**Electron affinity, mean nearest-neighbour distance, ionisation energy and surface energy for a set of films with (001) faces**

Below are 11 films with (001) faces with their electron affinity, mean nearest-neighbour distance, ionisation energy and surface energy, as calculated using VASP 6.6.1 with PBEsol.

| crystal | crystal structure | film | electron affinity (eV) | mean nearest-neighbour distance (Å) | ionisation energy (eV) | surface energy (J/m²) |
|---|---|---|---|---|---|---|
| KI(001) | rock salt | 7.0 Å | 1.740 | 3.468 | 5.8 | 0.09 |
| CaS(001) | rock salt | 8.5 Å | 2.471 | 2.787 | 4.8 | 0.49 |
| PbTe(001) | rock salt | 12.9 Å | 3.603 | 3.058 | 4.6 | 0.22 |
| Zr2N2O(001) | Pnma | 12.6 Å | 3.841 | 2.101 | 5.0 | 2.15 |
| ZnWO4(001) | P2/c | 4.9 Å | 3.990 | 1.807 | 7.9 | 0.76 |
| Na3SbS4(001) | I-43m | 7.1 Å | 4.189 | 2.543 | 6.4 | 0.25 |
| TaNO(001) | C2/m | 12.8 Å | 4.468 | 1.937 | 6.1 | 1.26 |
| LiScTe4(001) | P2_1/c | 3.5 Å | 4.623 | 2.773 | 4.7 | 0.40 |
| AlGaS3(001) | C2/m | 13.5 Å | 5.236 | 2.262 | 6.5 | 0.70 |
| MnO2(001) | Pnma | 7.0 Å | 6.054 | 1.835 | 6.4 | 0.72 |
| ZnSnO3(001) | C2/m | 11.8 Å | 6.164 | 1.949 | 7.8 | 0.69 |

By and large, ionisation energy decreases as mean nearest-neighbour distance increases across these crystals. Compare KI(001) with LiScTe4(001). The mean nearest-neighbour distance of KI(001) is larger (3.468 Å against 2.773 Å), yet its ionisation energy (5.8 eV) is higher than that of LiScTe4(001) (4.7 eV). Another departure from the trend involves AlGaS3(001) and TaNO(001). Although the mean nearest-neighbour distance of AlGaS3(001) is larger (2.262 Å versus 1.937 Å), its ionisation energy of 6.5 eV is higher than the value of 6.1 eV for TaNO(001). Averaged over the 5 crystals that contain oxygen, the ionisation energy is 6.6 eV, against 5.5 eV for the rest.